For 13 point defects in crystals that contain indium, the table gives the change in volume per atom and substitution energy as calculated with SevenNet-0+D3(BJ) in SevenNet.

\begin{tabular}{lrrrr}
\hline
crystal & crystal structure & defect & change in volume (\%) & substitution energy (eV) \\
\hline
Ga3InSe4 & P3m1 & Fe-doped, cell of 32 atoms & -0.5 & 1.66 \\
GaInTeSe & R3m & Bi-doped, +1\% biaxial strain in the (0001) plane, cell of 28 atoms & 1.7 & 1.04 \\
In3AgP2Te2 & P-4m2 & Si-doped, cell of 32 atoms & 0.8 & 0.93 \\
GaIn3Te2Se2 & P3m1 & As-doped, cell of 32 atoms & -0.1 & 0.80 \\
Ga5InP6 & Pmm2 & Zn-doped, cell of 24 atoms & 0.2 & 0.56 \\
Y2ScInN4 & P4mm & S-doped, cell of 32 atoms & 3.4 & 0.52 \\
Ga2InP3 & P3m1 & Zn-doped, cell of 24 atoms & -0.1 & 0.47 \\
In4TeSe2S & P3m1 & Zn-doped, cell of 32 atoms & -0.9 & 0.33 \\
GaIn3TeSe3 & P3m1 & S-doped, cell of 32 atoms & -0.9 & -0.16 \\
In3SbAs2 & I-4m2 & Se-doped, cell of 30 atoms & -0.8 & -0.76 \\
MgIn4HgS8 & F-43m & Zn-doped, cell of 56 atoms & -1.1 & -1.16 \\
InBi3Se6 & Cm & Ti-doped, cell of 30 atoms & -2.6 & -1.92 \\
Al2GaInO6 & R3 & Si-doped, cell of 40 atoms & -2.4 & -1.95 \\
\hline
\end{tabular}

A higher substitution energy generally goes with a larger change in volume per atom. Compare Fe-doped Ga3InSe4 with S-doped Y2ScInN4: the substitution energy is 1.66 eV and 0.52 eV, so Fe-doped Ga3InSe4 has the higher substitution energy. The change in volume per atom of Fe-doped Ga3InSe4 (-0.5 %) is nevertheless smaller than that of S-doped Y2ScInN4 (3.4 %). In the table, Fe-doped Ga3InSe4 has the highest substitution energy, at 1.66 eV, and Si-doped Al2GaInO6 has the lowest substitution energy, at -1.95 eV. The defects considered carry no charge, and the reference for exchanged atoms is the pure elements.